The ionisation energy and band gap of films that contain phosphorus

Using HSE06@PBE in GPAW 26.7.0, the ionisation energy and band gap were calculated for 10 films that contain phosphorus, and these values make up the table below. These calculations start from crystal structures which had been relaxed with PBEsol beforehand.

| crystal | crystal structure | film | ionisation energy (eV) | band gap (eV) |
|---|---|---|---|---|
| AlPO4(100) | I-4 | 10.1 Å | 9.7 | 5.76 |
| BiPO4(001) | Cmcm | 14.4 Å | 8.3 | 5.33 |
| AlP(110) | zinc blende | 15.5 Å | 6.2 | 1.93 |
| Al2GaP3(010) | Imm2 | 11.6 Å | 6.0 | 1.96 |
| Al3SbAsP(010) | Cm | 4.1 Å | 6.0 | 2.54 |
| Al5AsP4(100) | I-4 | 8.7 Å | 5.7 | 1.20 |
| BeSnP2(110) | I-42d | 9.5 Å | 5.6 | 1.05 |
| BaP2C(10-10) | R-3m | 9.0 Å | 4.8 | 1.41 |
| BaSrPI(11-20) | R3m | 4.6 Å | 3.7 | 1.98 |
| K4HgP2(11-20) | R-3m | 5.6 Å | 2.5 | 1.11 |

The band gap ranges from 1.05 eV for BeSnP2(110), which has the smallest band gap, up to 5.76 eV for AlPO4(100), which has the largest band gap. Crystals with a larger band gap tend to have a higher ionisation energy as well, although this is a general tendency and not a strict rule. An example that breaks the trend is BaSrPI(11-20), whose band gap of 1.98 eV is larger than the 1.20 eV of Al5AsP4(100), but whose ionisation energy of 3.7 eV is lower than the 5.7 eV of Al5AsP4(100).